### Defect formation energy and maximum gap near the Fermi level of hafnium vacancies

The table below lists the defect formation energy and maximum gap near the Fermi level of 11 hafnium vacancies, all calculated with PBE+D3(BJ) in GPAW.

```
crystal     crystal structure                                                                                      defect  defect formation energy (eV)  max. gap near the Fermi level (eV)
HfSeS                    P2/m  Hf vacancy (next to 4 S and 2 Se), −3% biaxial strain in the (100) plane, cell of 23 atoms                          7.21                                0.25
HfSnSe2S2                P3m1                      Hf vacancy, −3.6% biaxial strain in the (0001) plane, cell of 23 atoms                          6.45                                0.49
Hf3Se5S                    Cm                                         Hf vacancy (next to 1 S and 5 Se), cell of 26 atoms                          7.19                                0.54
HfSe2               CdI2 type                      Hf vacancy, +1.5% biaxial strain in the (0001) plane, cell of 26 atoms                          6.12                                0.55
Zr2Hf2Se7S                 Pm                                         Hf vacancy (next to 1 S and 5 Se), cell of 23 atoms                          6.47                                0.55
Zr2Hf3S10               P-3m1                                                  Hf vacancy (site 2 of 2), cell of 44 atoms                          7.37                                0.62
Hf2SeS3                  P3m1                                                  Hf vacancy (next to 6 S), cell of 23 atoms                          7.62                                0.63
ZrHf3Se3S5                 Cm                                         Hf vacancy (next to 4 S and 2 Se), cell of 23 atoms                          6.52                                0.64
ZrHfSeS3                 P3m1                                                                Hf vacancy, cell of 23 atoms                          6.52                                0.79
HfS2                CdI2 type                      Hf vacancy, +1.5% biaxial strain in the (0001) plane, cell of 26 atoms                          7.25                                1.16
HfCl4                    P2/c                                                                Hf vacancy, cell of 29 atoms                          0.65                                1.93
```

For these entries, knowing the defect formation energy does not allow the maximum gap near the Fermi level to be judged in any clear way.

Defect energies are for neutral defects, with atoms exchanged with the pure elements.